# Computed elastic constant C13 and Poisson's ratio in crystals that contain tungsten

The following table gives the elastic constant C13 and Poisson's ratio of 17 crystals that contain tungsten. Every value in it was calculated with PET-OMAD-S in UPET 0.3.1.

```json
[
  {"crystal": "Hf3WO8 (P-4m2)", "C13 (GPa)": 65, "Poisson's ratio": 0.290},
  {"crystal": "PdWGe (P-62m)", "C13 (GPa)": 191, "Poisson's ratio": 0.345},
  {"crystal": "WMoO6 (P4/nmm)", "C13 (GPa)": 78, "Poisson's ratio": 0.260},
  {"crystal": "ZrWN (P4/nmm)", "C13 (GPa)": 108, "Poisson's ratio": 0.362},
  {"crystal": "WMoSe6 (P4/mmm)", "C13 (GPa)": 33, "Poisson's ratio": 0.359},
  {"crystal": "AlWAsC (P3m1)", "C13 (GPa)": 99, "Poisson's ratio": 0.421},
  {"crystal": "AgW4 (I4/m)", "C13 (GPa)": 224, "Poisson's ratio": 0.357},
  {"crystal": "W3Mo4 (R3m)", "C13 (GPa)": 211, "Poisson's ratio": 0.332},
  {"crystal": "VWAsC (R3m)", "C13 (GPa)": 165, "Poisson's ratio": 0.350},
  {"crystal": "TiTaW2 (P4/mmm)", "C13 (GPa)": 179, "Poisson's ratio": 0.403},
  {"crystal": "V4W3 (I4/mmm)", "C13 (GPa)": 164, "Poisson's ratio": 0.387},
  {"crystal": "W2Ge (I4/mmm)", "C13 (GPa)": 206, "Poisson's ratio": 0.352},
  {"crystal": "WSn2 (P6_222)", "C13 (GPa)": 100, "Poisson's ratio": 0.297},
  {"crystal": "HfW2Mo3N6 (P-3m1)", "C13 (GPa)": 224, "Poisson's ratio": 0.253},
  {"crystal": "NbW2CN2 (P-6m2)", "C13 (GPa)": 212, "Poisson's ratio": 0.255},
  {"crystal": "Zr3HfWC5 (R3m)", "C13 (GPa)": 151, "Poisson's ratio": 0.224},
  {"crystal": "TaWB2 (R-3m)", "C13 (GPa)": 187, "Poisson's ratio": 0.266}
]
```

A plot of Poisson's ratio against elastic constant C13 for these crystals would show no clear trend. The elastic constant C13 hardly separates AlWAsC from WSn2, at 99 GPa and 100 GPa, while the Poisson's ratio does, at 0.421 and 0.297.